## Calculated lattice parameter a, Poisson's ratio and elastic constant C33 of crystals of space group R3 that contain oxygen

Using SevenNet at the SevenNet-0 level, we obtain the lattice parameter a, Poisson's ratio and elastic constant C33 for 20 crystals of space group R3 that contain oxygen. The table below summarizes them.

| crystal | a (Å) | Poisson's ratio | C33 (GPa) |
|---|---|---|---|
| La2TiBiO6 | 5.962 | 0.34 | 47 |
| LaFe2BiO6 | 5.647 | 0.27 | 134 |
| Ti2MnSnO6 | 5.311 | 0.35 | 138 |
| LiZr2BiO6 | 5.691 | 0.29 | 138 |
| Fe2RuBiO6 | 5.371 | 0.35 | 141 |
| Sc2RuBiO6 | 5.520 | 0.37 | 154 |
| GaAuSn2O6 | 5.514 | 0.40 | 157 |
| Y3GaO6 | 5.644 | 0.32 | 165 |
| MgCdSn2O6 | 5.463 | 0.32 | 170 |
| GaInSn2O6 | 5.587 | 0.35 | 177 |
| LiTaNbAgO6 | 5.449 | 0.33 | 180 |
| ScIn3O6 | 5.528 | 0.34 | 197 |
| LaLuYAlO6 | 5.594 | 0.33 | 201 |
| LaLu2AlO6 | 5.560 | 0.32 | 210 |
| Mg2HfGeO6 | 5.185 | 0.29 | 216 |
| ScAlIn2O6 | 5.330 | 0.31 | 220 |
| Sc3AlO6 | 5.231 | 0.30 | 255 |
| Al3BiO6 | 5.113 | 0.28 | 258 |
| LuAlGa2O6 | 5.127 | 0.31 | 258 |
| Zn2SiSnO6 | 5.124 | 0.30 | 286 |

Among these crystals, La2TiBiO6 has the largest lattice parameter a, 5.962 Å, and Al3BiO6 the smallest, 5.113 Å. The table shows a general tendency for the lattice parameter a to drop as the elastic constant C33 grows. LaLuYAlO6 and Ti2MnSnO6 depart from the trend. With an elastic constant C33 of 201 GPa, LaLuYAlO6 exceeds Ti2MnSnO6 (138 GPa), yet the lattice parameter a of LaLuYAlO6, 5.594 Å, is larger than that of Ti2MnSnO6, 5.311 Å.